Listed below are 13 films with (111) faces, each with its density of states near the Fermi level and net spin moment per atom as calculated with WC in FLEUR. All structures had first been relaxed with PBE.

```
crystal         crystal structure                     film  DOS within 0.2 eV of the Fermi level (states/eV per atom)  net moment per atom (μB)
Co2Ag(111)                      –   7 Å, Co at the surface                                                       2.05                     1.262
Ni3Pt(111)             Cu3Au type                    4.2 Å                                                       1.86                     0.650
Ti4Ta2Ni3(111)                  –  10 Å, Ta at the surface                                                       1.81                     0.196
Ni(111)                       fcc                   16.3 Å                                                       1.77                     0.646
CoRh(111)                       –   9 Å, Co at the surface                                                       1.70                     1.242
Fe2Ag(111)                      –   7 Å, Fe at the surface                                                       1.69                     2.104
Ni2Au3(111)                     –  12 Å, Ni at the surface                                                       1.53                     0.265
Fe3Pd(111)             Cu3Au type                    6.5 Å                                                       1.34                     2.253
Fe(111)                       bcc                    9.0 Å                                                       1.17                     2.437
MnPt3(111)             Cu3Au type                    6.8 Å                                                       1.11                     1.139
FeNi3(111)             Cu3Au type                    6.1 Å                                                       0.94                     1.273
Fe3Ge(111)             Cu3Au type                   10.5 Å                                                       0.62                     1.666
Co2WSi3(111)                    –   12 Å, W at the surface                                                       0.54                     0.000
```

In this table the net spin moment per atom and the density of states near the Fermi level show no clear relation. With 2.05 states/eV per atom, Co2Ag(111) has the highest density of states near the Fermi level in the table, and Co2WSi3(111) has the lowest, at 0.54 states/eV per atom. For Co2Ag(111) and FeNi3(111), the net spin moment per atom is close (1.262 μB and 1.273 μB), whereas the density of states near the Fermi level is not (2.05 states/eV per atom and 0.94 states/eV per atom).